Calculated Poisson's ratio and elastic constant C12 of crystals of space group R3m that contain antimony

Using MACE with MACE-MPA-0+D3(BJ), the Poisson's ratio and elastic constant C12 were computed for 7 crystals of space group R3m that contain antimony. The table below summarises the results. The column of mean atomic mass followed from the formula alone and was not part of the calculated results. Whether every one of these crystals could be synthesised was not addressed by the calculations. Some were known only as hypothetical structures.

| crystal | Poisson's ratio | C12 (GPa) | mean atomic mass (u) |
|---|---|---|---|
| Bi3Sb5 | 0.34 | 23.5 | 154.47 |
| CuSiSbS | 0.32 | 49.0 | 61.36 |
| Ga4CdSb4S | 0.32 | 38.7 | 91.04 |
| Al2Ga2InSb5 | 0.31 | 37.5 | 91.70 |
| BiSbSe3 | 0.30 | 27.5 | 113.53 |
| Sb3AsTe4Se2 | 0.30 | 27.1 | 110.85 |
| Bi2Sb2Te5Se | 0.29 | 23.0 | 137.85 |

No crystal in the table exceeded CuSiSbS in elastic constant C12 (49.0 GPa), and none fell below Bi2Sb2Te5Se (23.0 GPa). On the whole, where the elastic constant C12 was higher, the mean atomic mass was lower.

This tendency did not hold for Bi3Sb5 and Bi2Sb2Te5Se. Although Bi3Sb5 had the higher elastic constant C12 (23.5 GPa against 23.0 GPa), its mean atomic mass of 154.47 u was higher than the 137.85 u of Bi2Sb2Te5Se. A mean elastic constant C12 of 24.7 GPa was found for the 3 crystals that contain bismuth, against 38.1 GPa for the rest.